### Results for crystals of two elements: refractive index and band gap

The refractive index and band gap reported here for 16 crystals of two elements are calculated values. They were obtained with the unnamed code, using r2SCAN. The geometries were not relaxed in these calculations but had been optimized earlier with PBEsol.

```
crystal           long-wavelength refractive index  band gap (eV)
SrTe (rock salt)                              2.33          2.057
Al2O3 (R-3)                                   1.72          6.776
CaF2 (rutile)                                 1.42          7.649
Ge3N4 (I-43d)                                 2.31          2.354
Si3N4 (P31c)                                  2.01          5.308
GaN (wurtzite)                                2.33          2.348
Si3N4 (I-43d)                                 2.09          4.725
CaF2 (Pnma)                                   1.53          8.800
NaCl (rock salt)                              1.56          5.984
CaF2 (Pmc2_1)                                 1.48          7.107
BN (wurtzite)                                 2.11          5.724
AgCl (rock salt)                              2.17          1.480
CaF2 (P4/mmm)                                 1.49          5.808
CaF2 (fluorite)                               1.48          8.094
Hf3N4 (I-43d)                                 2.45          2.228
La2O3 (P-3m1)                                 2.12          4.233
```

In general, a larger band gap is accompanied by a lower refractive index. Counter to this tendency, the refractive index of GaN (2.33) is higher than that of AgCl (2.17), even though the band gap of GaN is larger (2.348 eV vs 1.480 eV). A further exception is found for CaF2 (Pnma) and CaF2 (Pmc2_1): CaF2 (Pnma) has the larger band gap of the two (8.800 eV against 7.107 eV), yet its refractive index (1.53) is higher than that of CaF2 (Pmc2_1) (1.48). The refractive index ranges from 1.42 for CaF2 (rutile) to 2.45 for Hf3N4.